# A table of films that contain tellurium with their electron affinity and band gap

The table covers 14 films that contain tellurium. Its columns give the electron affinity and band gap, computed with PBE in SIESTA. The calculations used structures already relaxed with a different method, PBEsol.

```json
[
  {"crystal": "Zr3Sn3Te2S10(110)", "crystal structure": "–", "film": "8 Å, Te at the surface", "electron affinity (eV)": 5.123, "band gap (eV)": 0.3},
  {"crystal": "HgTe(10-10)", "crystal structure": "wurtzite", "film": "15.9 Å", "electron affinity (eV)": 4.374, "band gap (eV)": 0.5},
  {"crystal": "PtTe2(10-10)", "crystal structure": "CdI2 type", "film": "3.5 Å", "electron affinity (eV)": 4.200, "band gap (eV)": 0.5},
  {"crystal": "Mn3Cd2Te5(11-20)", "crystal structure": "R3m", "film": "4.5 Å", "electron affinity (eV)": 4.082, "band gap (eV)": 0.5},
  {"crystal": "Sc2Tl5Bi3Te10(11-20)", "crystal structure": "–", "film": "11 Å, Sc at the surface", "electron affinity (eV)": 3.944, "band gap (eV)": 0.5},
  {"crystal": "MgHg2Te2S(100)", "crystal structure": "Imm2", "film": "6.7 Å", "electron affinity (eV)": 3.943, "band gap (eV)": 0.9},
  {"crystal": "Cd3HgTe3Se(11-20)", "crystal structure": "R3m", "film": "11.3 Å", "electron affinity (eV)": 3.885, "band gap (eV)": 1.2},
  {"crystal": "Pb3TeSe2(010)", "crystal structure": "P2_1/m", "film": "6.6 Å", "electron affinity (eV)": 3.869, "band gap (eV)": 0.5},
  {"crystal": "HfGeTe4(110)", "crystal structure": "Cmc2_1", "film": "3.8 Å", "electron affinity (eV)": 3.737, "band gap (eV)": 1.2},
  {"crystal": "GeSb2Te2Se2(0001)", "crystal structure": "R-3m", "film": "13.0 Å", "electron affinity (eV)": 3.594, "band gap (eV)": 0.5},
  {"crystal": "Zn2HgTe2Se(11-20)", "crystal structure": "P3m1", "film": "8.6 Å", "electron affinity (eV)": 3.523, "band gap (eV)": 1.6},
  {"crystal": "ZnCdTe2(11-20)", "crystal structure": "R3m", "film": "6.6 Å", "electron affinity (eV)": 3.311, "band gap (eV)": 1.8},
  {"crystal": "Cd5Te4Se(010)", "crystal structure": "R3m", "film": "4.5 Å", "electron affinity (eV)": 3.036, "band gap (eV)": 2.3},
  {"crystal": "SrTe(110)", "crystal structure": "rock salt", "film": "14.0 Å", "electron affinity (eV)": 1.994, "band gap (eV)": 1.8}
]
```

On the whole, a crystal with a larger electron affinity has a smaller band gap. This is a tendency, not a law. Compare MgHg2Te2S(100) and GeSb2Te2Se2(0001). MgHg2Te2S(100) has the larger electron affinity, 3.943 eV against 3.594 eV. But its band gap, 0.9 eV, is larger than the 0.5 eV of GeSb2Te2Se2(0001). The largest electron affinity belongs to Zr3Sn3Te2S10(110), with 5.123 eV. The smallest electron affinity belongs to SrTe(110), with 1.994 eV.